Shear modulus, elastic constant C13 and elastic constant C11 across crystals that contain nitrogen

Here are 9 crystals that contain nitrogen with their shear modulus, elastic constant C13 and elastic constant C11. The values come from LDA calculations run in VASP 6.6.1.

| crystal | structure | shear modulus (GPa) | C13 (GPa) | C11 (GPa) |
|---|---|---|---|---|
| HfMoCN | P3m1 | 187 | 135.14 | 552.8 |
| LuInN2 | P3m1 | 41 | 115.52 | 223.9 |
| YScInN3 | P3m1 | 112 | 108.19 | 374.5 |
| MgBe2N2 | P-3m1 | 185 | 73.88 | 475.9 |
| Al5GaN6 | P31m | 122 | 109.71 | 390.3 |
| HfN | NiAs type | 192 | 153.77 | 587.6 |
| AgPN2 | I-42d | 87 | 179.96 | 317.7 |
| Sn3N4 | P6_3/m | 32 | 76.01 | 148.4 |
| NaNO3 | R-3c | 17 | 28.51 | 85.2 |

HfN has the highest elastic constant C11 in the table (587.6 GPa), and NaNO3 has the lowest elastic constant C11 (85.2 GPa). Ranking by elastic constant C11 and ranking by shear modulus give identical orders here, with no crystal out of place.